### Lattice parameter c, density of states near the Fermi level and formation energy for a set of crystals of space group Cmmm that contain nitrogen

Listed here are 14 crystals of space group Cmmm that contain nitrogen with their lattice parameter c, density of states near the Fermi level and formation energy, each obtained from an r2SCAN calculation in the unnamed code.

| crystal | c (Å) | DOS within 0.2 eV of the Fermi level (states/eV per atom) | formation energy (eV/atom) |
|---|---|---|---|
| HfW2N | 3.092 | 0.66 | -0.34 |
| HfMo2N | 3.121 | 0.72 | -0.49 |
| Hf2TiN | 3.128 | 0.58 | -0.90 |
| HfTi2N | 3.047 | 0.41 | -1.13 |
| Ti2NbMoN4 | 3.060 | 0.47 | -1.29 |
| ZrHfNb2N4 | 3.171 | 0.43 | -1.51 |
| Ti2TaNbN4 | 3.065 | 0.42 | -1.52 |
| ZrHf2NbN4 | 3.191 | 0.36 | -1.71 |
| Zr3NbN4 | 3.216 | 0.38 | -1.74 |
| Hf4CN3 | 3.221 | 0.26 | -1.75 |
| Y3TiN4 | 3.340 | 0.20 | -1.84 |
| ZrTi3N4 | 3.067 | 0.43 | -1.90 |
| Y3HfN4 | 3.373 | 0.14 | -1.98 |
| Y3ZrN4 | 3.388 | 0.14 | -1.99 |

As a rule, a higher density of states near the Fermi level goes along with a higher formation energy in this table. Against this trend, ZrTi3N4 has a higher density of states near the Fermi level than ZrHf2NbN4 (0.43 states/eV per atom and 0.36 states/eV per atom), but its formation energy of -1.90 eV/atom is lower than the -1.71 eV/atom of ZrHf2NbN4. In the series Y3TiN4 -1.84 eV/atom, Y3ZrN4 -1.99 eV/atom, Y3HfN4 -1.98 eV/atom, where one element moves down its group, the formation energy neither rises nor falls all the way.